**Crystals of four elements: volume per atom, net spin moment per atom and formation energy**

This covers 11 crystals of four elements. The volume per atom, net spin moment per atom and formation energy in the table were all obtained from r2SCAN calculations in the unnamed plane-wave code.

| crystal | structure | volume per atom (Å³) | net moment per atom (μB) | formation energy (eV/atom) |
|---|---|---|---|---|
| K4MoCO6 | C2 | 16.9 | 0.17 | -1.774 |
| HfTi2NbO8 | Cmmm | 11.4 | 0.08 | -3.273 |
| CrWAsO | P4/nmm | 17.4 | 0.00 | -0.853 |
| La4MnS6O | P6_3mc | 22.4 | 0.42 | -2.496 |
| MnPbPF | P4/nmm | 18.1 | 0.81 | -1.076 |
| Sr2MgReS6 | I4/m | 21.7 | 0.10 | -1.280 |
| Ti3CrAlN5 | Cm | 9.1 | 0.13 | -1.559 |
| Al2InFe3Co6 | Immm | 11.9 | 1.29 | -0.252 |
| Mn2AlAgO4 | I-42m | 12.9 | 1.25 | -1.961 |
| MnCd4Te4Se | R3m | 33.3 | 0.50 | -0.596 |
| Mg3MnZn2O6 | P3m1 | 12.1 | 0.42 | -2.273 |

MnCd4Te4Se has the largest volume per atom in the table (33.3 Å³), and Ti3CrAlN5 has the smallest volume per atom (9.1 Å³). Comparing the volume per atom with the formation energy across the table, there is no clear pattern. Al2InFe3Co6 and Mg3MnZn2O6 are practically tied on volume per atom (11.9 Å³ vs. 12.1 Å³), while the formation energy differs clearly (-0.252 eV/atom vs. -2.273 eV/atom). For the 3 crystals that contain aluminium, the mean volume per atom is 11.3 Å³. For all the others it is 19.2 Å³.